The following 12 point defects in crystals that contain oxygen are shown with maximum gap near the Fermi level and maximum atomic spin moment. The calculations used HSE06@PBE and were run in GPAW. Before these calculations, all crystal structures had been relaxed with r2SCAN.

| crystal | crystal structure | defect | max. gap near the Fermi level (eV) | max. spin moment of an atom (μB) |
|---|---|---|---|---|
| Ba2ZnGe2O7 | P-42_1m | Sb-doped, cell of 24 atoms | 2.24 | 0.143 |
| RbNa2BO3 | Pmmn | Si-doped, cell of 28 atoms | 1.95 | 0.178 |
| Na4SeSO8 | F222 | Na interstitial, cell of 29 atoms | 2.23 | 0.200 |
| SiGeO4 | Cm | 16.7% B | 4.58 | 0.250 |
| Y2TaNbO8 | P2 | 6.25% N | 2.70 | 0.251 |
| Na3SbO4 | P2/c | 12.5% N | 2.43 | 0.292 |
| Ga3InO6 | Cm | N-doped, cell of 30 atoms | 3.30 | 0.307 |
| LaNbO4 | I4_1/a | Nb interstitial, cell of 25 atoms | 3.31 | 0.370 |
| Mg2Hf3O8 | P6_3mc | Hf vacancy, cell of 25 atoms | 3.58 | 0.389 |
| HfO2 | I4_1/amd | Hf vacancy, cell of 29 atoms | 3.78 | 0.398 |
| YClO | P4/nmm | Zr-doped, cell of 24 atoms | 4.77 | 0.537 |
| YPO4 | I4_1/amd | P vacancy, cell of 35 atoms | 3.17 | 0.814 |

Most pairs of crystals follow one pattern. The one with the larger maximum atomic spin moment also has the larger maximum gap near the Fermi level. An exception is the P vacancy in YPO4. It has a larger maximum atomic spin moment than SiGeO4 with 16.7% B (0.814 μB and 0.250 μB), yet a smaller maximum gap near the Fermi level (3.17 eV and 4.58 eV).

The P vacancy in YPO4 has the largest maximum atomic spin moment in the table, 0.814 μB. Sb-doped Ba2ZnGe2O7 has the smallest maximum atomic spin moment, 0.143 μB. SiGeO4 with 16.7% B and Y2TaNbO8 with 6.25% N nearly match in maximum atomic spin moment, at 0.250 μB and 0.251 μB. They differ clearly in maximum gap near the Fermi level, at 4.58 eV and 2.70 eV. Crystals that contain yttrium, 3 of them, have a mean maximum atomic spin moment of 0.534 μB. The remaining ones have a mean of 0.281 μB.